## Crystals that contain tellurium: calculated volume per atom, minimum direct gap, density and maximum zone-centre phonon frequency without LO shift

The following table reports calculated values of the volume per atom, minimum direct gap, density and maximum zone-centre phonon frequency without LO shift for 8 crystals that contain tellurium, obtained at the SCAN level in VASP.

```
crystal	structure	volume per atom (Å³)	minimum direct gap (eV)	density (g/cm³)	max. phonon at Γ, no LO shift (cm⁻¹)
BeTe	zinc blende	22.434	4.0	5.056	468
MgCdTeS	P3m1	28.879	1.1	4.260	360
Al2PbTe4	I422	32.458	1.2	5.639	348
MgTe	zinc blende	33.564	3.0	3.758	241
ZnTe	zinc blende	28.168	1.6	5.688	183
CdTe	wurtzite	34.893	1.0	5.711	140
CdTe	zinc blende	34.723	1.0	5.739	138
Pb2TeS	P4/mmm	30.573	0.2	7.795	90
```

At one end of the range of minimum direct gaps stands BeTe with 4.0 eV, at the other Pb2TeS with 0.2 eV. The data suggest that the minimum direct gap is generally smaller in crystals whose density is higher. A counterexample is provided by ZnTe, whose density is higher than that of MgCdTeS (5.688 g/cm³ against 4.260 g/cm³) while its minimum direct gap is larger (1.6 eV against 1.1 eV).